### Table of bulk modulus, Debye temperature, shear modulus and band gap for crystals of 5 elements

Below are the calculated bulk modulus, Debye temperature, shear modulus and band gap of 7 crystals of 5 elements. All values come from PBEsol calculations in the unnamed plane-wave code.

```
crystal                bulk modulus (GPa)  elastic Debye temperature (K)  shear modulus (GPa)  band gap (eV)
Zn3CdSiSnO8 (R3m)                     165                            327                 29.0            1.1
Rb2KTaNb2O9 (P3m1)                    125                            343                 35.3            2.2
Sr2CaGa3Si3H3 (R3)                     57                            422                 45.1            0.2
Ti3Al3Co2IrRu3 (Imm2)                 226                            540                130.8            0.0
Li5MoAsPN (Pmmm)                       82                            545                 54.1            0.0
TiZnNi3SiO8 (R3m)                     203                            554                 67.6            0.8
BaSrTiNbO6 (Pmmm)                     183                            589                103.9            0.0
```

Averaged over the 4 crystals that contain oxygen, the band gap is 1.0 eV, compared with 0.1 eV for the rest. The band gap and the shear modulus tend to run in opposite directions: a larger band gap usually comes with a lower shear modulus. The tendency fails for Rb2KTaNb2O9 and Zn3CdSiSnO8. Although Rb2KTaNb2O9 has the larger band gap, 2.2 eV against 1.1 eV, its shear modulus of 35.3 GPa is higher than the 29.0 GPa of Zn3CdSiSnO8.

These calculations do not show whether all of these crystals can be made, and some exist only on paper.